Here you find 7 point defects in crystals that contain magnesium. For each of them, the distance to the site's neighbours, maximum atomic spin moment, gap between filled and empty levels and change in volume per atom were calculated with PBEsol in the unnamed plane-wave code, and the table shows the results.

| crystal | crystal structure | defect | mean distance to neighbours (Å) | max. spin moment of an atom (μB) | gap between filled and empty levels (eV) | change in volume (%) |
|---|---|---|---|---|---|---|
| MgZnO2 | R-3m | 25% Au, −1.5% biaxial strain in the (0001) plane | 2.275 | 0.4 | 0.000 | 4.42 |
| K2MgH4 | I4/mmm | 5% O, +3.6% biaxial strain in the (001) plane | 1.954 | 0.1 | 0.000 | 0.04 |
| Mg2InSbN4 | Pmn2_1 | Ag-doped, cell of 64 atoms | 2.232 | 0.2 | 0.099 | 0.63 |
| MgWO4 | P2/c | 12.5% Cu | 2.075 | 0.6 | 0.186 | -0.17 |
| MgSiP2 | I-42d | Ge-doped, cell of 40 atoms | 2.360 | 0.2 | 0.194 | 0.94 |
| Mg2ZnO3 | P-3m1 | Cu-doped, cell of 36 atoms | 2.051 | 0.6 | 0.401 | -0.15 |
| MgO | rock salt | Pd-doped, cell of 54 atoms | 2.208 | 1.2 | 0.871 | 1.00 |

In most cases, the crystals whose maximum atomic spin moment is larger are also those whose gap between filled and empty levels is larger. One exception is MgZnO2 with 25% Au, whose maximum atomic spin moment of 0.4 μB is larger than the 0.2 μB of Ag-doped Mg2InSbN4, whilst its gap between filled and empty levels, 0.000 eV, is smaller than 0.099 eV. Averaged over the 4 crystals that contain oxygen, the gap between filled and empty levels comes to 0.364 eV. The other crystals average 0.098 eV.